Films that contain indium: surface energy and mean nearest-neighbour distance

This section reports surface energy and mean nearest-neighbour distance of 12 films that contain indium, computed with PET-OMat-S in UPET.

| crystal | crystal structure | film | surface energy (J/m²) | mean nearest-neighbour distance (Å) |
|---|---|---|---|---|
| Sc3InN4(110) | P4/mmm | 4.5 Å | 0.965 | 2.162 |
| Li3GaIn(11-20) | R3m | 9.2 Å | 0.636 | 2.733 |
| AlInO3(11-20) | R3c | 7.7 Å | 1.160 | 1.913 |
| GaIn3N4(010) | Cm | 3.4 Å | 1.012 | 1.965 |
| In3SbAs2(100) | I-4m2 | 4.4 Å | 0.339 | 2.666 |
| InSn(010) | C2/m | 8.5 Å | 0.280 | 3.149 |
| AlIn2P3(11-20) | P3m1 | 6.2 Å | 0.675 | 2.454 |
| Al2InSb3(100) | Imm2 | 8.9 Å | 0.461 | 2.717 |
| GaIn3Sb4(010) | Cm | 11.6 Å | 0.356 | 2.779 |
| Y4InN5(010) | Immm | 9.7 Å | 0.888 | 2.352 |
| AlGaIn2N4(010) | Cm | 6.7 Å | 1.412 | 1.937 |
| InCo(110) | CsCl type | 13.0 Å | 1.017 | 2.675 |

The mean nearest-neighbour distance and the surface energy broadly move in opposite directions: a larger mean nearest-neighbour distance usually comes with a lower surface energy. Li3GaIn(11-20) and In3SbAs2(100) do not follow this tendency. Li3GaIn(11-20) has the larger mean nearest-neighbour distance (2.733 Å against 2.666 Å), but its surface energy (0.636 J/m²) is higher than that of In3SbAs2(100) (0.339 J/m²). One more exception is given by InCo(110) and Y4InN5(010). Although the mean nearest-neighbour distance of InCo(110) is larger (2.675 Å compared with 2.352 Å), the surface energy of InCo(110) is higher (1.017 J/m² compared with 0.888 J/m²). The surface energy ranges from 0.280 J/m² for InSn(010) to 1.412 J/m² for AlGaIn2N4(010).